## Change in volume per atom, substitution energy, density of states near the Fermi level and distance to the site's neighbours of yttrium-doped crystals

This table covers 9 yttrium-doped crystals. It gives their change in volume per atom, substitution energy, density of states near the Fermi level and distance to the site's neighbours, calculated with PBE. The program was VASP.

<table>
<tr><th>crystal</th><th>crystal structure</th><th>defect</th><th>change in volume (%)</th><th>substitution energy (eV)</th><th>DOS within 0.4 eV of the Fermi level (states/eV per atom)</th><th>mean distance to neighbours (Å)</th></tr>
<tr><td>SrCa3Mg8</td><td>P3m1</td><td>Y-doped, cell of 36 atoms</td><td>-0.8</td><td>0.2</td><td>0.724</td><td>3.678</td></tr>
<tr><td>La4Bi3</td><td>I-43d</td><td>Y-doped, cell of 28 atoms</td><td>-0.9</td><td>0.3</td><td>1.022</td><td>3.505</td></tr>
<tr><td>SrAl4</td><td>I4/mmm</td><td>Y-doped, cell of 25 atoms</td><td>-2.0</td><td>0.2</td><td>0.342</td><td>3.455</td></tr>
<tr><td>ScHf3</td><td>P6_3/mmc</td><td>Y-doped, cell of 24 atoms</td><td>1.2</td><td>0.5</td><td>0.928</td><td>3.226</td></tr>
<tr><td>ZrMo2</td><td>cubic Laves</td><td>Y-doped, cell of 24 atoms</td><td>0.9</td><td>0.8</td><td>0.684</td><td>3.219</td></tr>
<tr><td>LaC2</td><td>I4/mmm</td><td>Y-doped, cell of 24 atoms</td><td>-2.3</td><td>0.1</td><td>0.335</td><td>2.725</td></tr>
<tr><td>CaCuO2</td><td>P4/mmm</td><td>Y-doped, cell of 32 atoms</td><td>0.3</td><td>-2.2</td><td>0.173</td><td>2.430</td></tr>
<tr><td>ZrWC</td><td>P3m1</td><td>Y-doped, cell of 27 atoms</td><td>1.0</td><td>1.4</td><td>0.619</td><td>2.383</td></tr>
<tr><td>HfNbC2</td><td>Pmmm</td><td>Y-doped, +0.8% biaxial strain in the (100) plane, cell of 32 atoms</td><td>0.7</td><td>1.8</td><td>0.284</td><td>2.356</td></tr>
</table>

- The density of states near the Fermi level ranges from 0.173 states/eV per atom for Y-doped CaCuO2 to 1.022 states/eV per atom for Y-doped La4Bi3.
- The density of states near the Fermi level and the distance to the site's neighbours tend to rise together. A higher density of states near the Fermi level usually comes with a larger distance to the site's neighbours.
- Not every pair fits. For Y-doped ZrMo2 the density of states near the Fermi level is 0.684 states/eV per atom and the distance to the site's neighbours is 3.219 Å. For Y-doped SrAl4 they are 0.342 states/eV per atom and 3.455 Å. The distance to the site's neighbours of Y-doped ZrMo2 is smaller, although its density of states near the Fermi level is higher.

The defects are neutral. Their energies refer to atoms exchanged with the pure elements.